# Crystals of space group Pm that contain mercury, calculated lattice parameter b, mean nearest-neighbour distance and density

Calculated values (LDA, SIESTA 5.4.2) of the lattice parameter b, mean nearest-neighbour distance and density for 12 crystals of space group Pm that contain mercury follow.

| crystal | b (Å) | mean nearest-neighbour distance (Å) | density (g/cm³) |
|---|---|---|---|
| Zn5HgS6 | 3.826 | 2.326 | 5.0 |
| ZnCd2HgS4 | 4.008 | 2.411 | 5.6 |
| Zn5HgSe6 | 4.031 | 2.453 | 5.9 |
| Zn2Hg2TeSe3 | 4.203 | 2.532 | 7.0 |
| Cd6HgPbSe8 | 4.307 | 2.630 | 6.2 |
| Zn5HgTe6 | 4.349 | 2.640 | 6.2 |
| Mg2In2HgSi | 4.080 | 2.767 | 6.7 |
| Mg2GaIn2Hg | 4.481 | 2.877 | 7.3 |
| HgSnPb2Te3Se | 4.432 | 2.892 | 8.4 |
| Mg2In2HgBi | 4.413 | 2.974 | 8.2 |
| Mg2In2HgPb | 4.451 | 2.980 | 8.3 |
| Mg2In2HgSn | 4.361 | 3.020 | 7.5 |

- Where the density is higher, the lattice parameter b is mostly larger too.
- The tendency fails for Zn2Hg2TeSe3 and Zn5HgTe6. Although Zn2Hg2TeSe3 has the higher density (7.0 g/cm³ against 6.2 g/cm³), its lattice parameter b is smaller (4.203 Å against 4.349 Å).
- The series Zn5HgS6 3.826 Å, Zn5HgSe6 4.031 Å, Zn5HgTe6 4.349 Å changes one element down a group, and each step gives a rise in lattice parameter b.
- The mean lattice parameter b is 4.083 Å among the 5 crystals that contain zinc and 4.361 Å among the rest.
- The largest lattice parameter b in the table belongs to Mg2GaIn2Hg (4.481 Å), the smallest to Zn5HgS6 (3.826 Å).